Mean nearest-neighbour distance, minimum direct gap and surface energy for a set of films with (001) faces

This table contains mean nearest-neighbour distance, minimum direct gap and surface energy of 14 films with (001) faces. The values come from PBEsol calculations run in VASP.

| crystal | crystal structure | film | mean nearest-neighbour distance (Å) | minimum direct gap (eV) | surface energy (J/m²) |
|---|---|---|---|---|---|
| LiScTe4(001) | P2_1/c | 7.0 Å | 2.81 | 0.72 | 0.2 |
| CaO(001) | rock salt | 11.9 Å | 2.35 | 3.04 | 0.7 |
| Na3SbS4(001) | I-43m | 7.1 Å | 2.54 | 2.19 | 0.2 |
| SiO2(001) | P4_32_12 | 8.8 Å | 1.59 | 3.65 | 2.1 |
| PbS(001) | rock salt | 15.0 Å | 2.83 | 0.65 | 0.3 |
| Sb3N5(001) | Cmcm | 15.6 Å | 2.04 | 0.32 | 1.7 |
| ZnO(001) | rock salt | 4.3 Å | 2.11 | 2.28 | 0.7 |
| CaMoO4(001) | I4_1/a | 5.7 Å | 1.86 | 3.63 | 0.4 |
| LiMgN(001) | Pnma | 12.5 Å | 2.03 | 0.61 | 1.9 |
| HfPbO3(001) | Pnma | 5.8 Å | 2.05 | 3.57 | 0.8 |
| YAsO4(001) | I4_1/a | 5.6 Å | 1.81 | 3.79 | 0.8 |
| CO2(001) | P4_12_12 | 7.0 Å | 1.32 | 5.46 | -0.4 |
| LiScO2(001) | P4_12_12 | 6.6 Å | 1.90 | 3.43 | 1.3 |
| Sc2AlN3(001) | Immm | 9.2 Å | 2.05 | 0.87 | 2.8 |

Crystals with a larger mean nearest-neighbour distance tend to have a smaller minimum direct gap. Compared with LiMgN(001), CaO(001) has a larger mean nearest-neighbour distance (2.35 Å against 2.03 Å) but a larger minimum direct gap (3.04 eV against 0.61 eV), contrary to the tendency. Of all entries, CO2(001) shows the largest minimum direct gap (5.46 eV) and Sb3N5(001) the smallest (0.32 eV).